For this part of the work we calculated the mean nearest-neighbour distance and density of 10 crystals of space group Pmn2_1 that contain oxygen, using SevenNet-l3i5 as implemented in SevenNet, and the results are collected in the table below. Unlike the other columns, the mean atomic mass was not calculated but taken from the formula of each crystal.

| crystal | mean atomic mass (u) | mean nearest-neighbour distance (Å) | density (g/cm³) |
|---|---|---|---|
| TiCO4 | 20.6 | 1.5180 | 2.514 |
| TiSiO4 | 23.3 | 1.8343 | 4.143 |
| ZnBeO2 | 26.6 | 1.7325 | 4.726 |
| SiGeO4 | 27.5 | 1.8287 | 5.159 |
| TiGeO4 | 30.7 | 1.9223 | 4.990 |
| TiSnO4 | 38.4 | 2.0051 | 5.474 |
| GeSnO4 | 42.6 | 1.9637 | 6.338 |
| Zr2SO3 | 43.8 | 2.2555 | 5.888 |
| TaNbO5 | 50.6 | 1.8949 | 5.826 |
| SrSn2PbO6 | 62.8 | 2.1843 | 7.499 |

There is a general tendency for the density to be higher where the mean atomic mass is higher, even if not every crystal follows it. The comparison between TaNbO5 and GeSnO4 runs the other way. Although the mean atomic mass of TaNbO5 is higher, at 50.6 u against 42.6 u, its density is lower, at 5.826 g/cm³ against 6.338 g/cm³.

That TaNbO5 is less dense than GeSnO4 even though its atoms are heavier follows from the volume per atom, 14.4 Å³ for TaNbO5 against 11.2 Å³ for GeSnO4. With density given by mass over volume per atom, the larger volume of TaNbO5 settles the comparison. Taking the mean density separately, we obtain 6.437 g/cm³ for the 3 crystals that contain tin and 4.749 g/cm³ for all others. Among these crystals, SrSn2PbO6 has the highest density, at 7.499 g/cm³, while TiCO4 has the lowest, at 2.514 g/cm³. Along TiCO4 2.514 g/cm³, TiSiO4 4.143 g/cm³, TiGeO4 4.990 g/cm³, TiSnO4 5.474 g/cm³, where only one element is replaced by the next one down its group, each step brings a rise in the density.